### Change in volume per atom and distance to the site's neighbours of point defects in crystals that contain antimony

Each row of the table is one of 9 point defects in crystals that contain antimony, and the columns give its change in volume per atom and distance to the site's neighbours. The numbers were calculated in the unnamed code with r2SCAN.

| crystal | crystal structure | defect | change in volume (%) | mean distance to neighbours (Å) |
|---|---|---|---|---|
| CdSbO3 | R3 | Al-doped, cell of 40 atoms | −2.3 | 2.041 |
| InSb | zinc blende | Co-doped, cell of 32 atoms | −2.2 | 2.579 |
| ZnSnSb2 | I-42d | Ge-doped, cell of 40 atoms | −1.0 | 2.683 |
| Na2BiSbO4 | C2 | F-doped, cell of 32 atoms | −0.4 | 2.300 |
| AlGaInSb3 | Cm | Se-doped, cell of 36 atoms | 0.1 | 2.699 |
| AlSb | zinc blende | Ge-doped, cell of 54 atoms | 0.3 | 2.731 |
| EuZn2Sb2 | P-3m1 | In-doped, −2% biaxial strain in the (0001) plane, cell of 30 atoms | 0.6 | 2.821 |
| GaInSb2 | R3m | Pb-doped, cell of 32 atoms | 1.3 | 2.926 |
| Ga6Sb3As2P | Cm | Te-doped, cell of 24 atoms | 1.4 | 2.733 |

Across the table, a larger change in volume per atom tends to go with a larger distance to the site's neighbours. Compare F-doped Na2BiSbO4 with Co-doped InSb. Although F-doped Na2BiSbO4 has the larger change in volume per atom (−0.4 %, against −2.2 %), its distance to the site's neighbours of 2.300 Å is smaller than the 2.579 Å of Co-doped InSb. On average, the distance to the site's neighbours is 2.786 Å for the 3 crystals that contain gallium, and 2.526 Å for the rest.